# Volumes per atom for a set of crystals with the Heusler structure

The 8 crystals with the Heusler structure in the table are listed with their volumes per atom. These were obtained from calculations with PBEsol in VASP 6.6.1. Mean atomic masses are obtained from the formulas, independently of any calculation.

```
crystal  volume per atom (Å³)  mean atomic mass (u)
BeAlNi2                  10.3                 38.35
AlGaRh2                  13.3                 75.63
FeRu2Sn                  14.5                 94.17
ScZn2Ru                  14.9                 69.20
InCuAu2                  16.6                143.08
Ta2InMo                  17.6                143.17
Lu2NiIr                  17.8                150.21
CaHoPd2                  20.7                104.46
```

Crystals with a larger volume per atom mostly have a higher mean atomic mass as well. Compare CaHoPd2 with Ta2InMo: the volume per atom is 20.7 Å³ and 17.6 Å³, so CaHoPd2 has the larger volume per atom. The mean atomic mass of CaHoPd2 (104.46 u) is nevertheless lower than that of Ta2InMo (143.17 u). The volume per atom ranges from 10.3 Å³ for BeAlNi2 to 20.7 Å³ for CaHoPd2.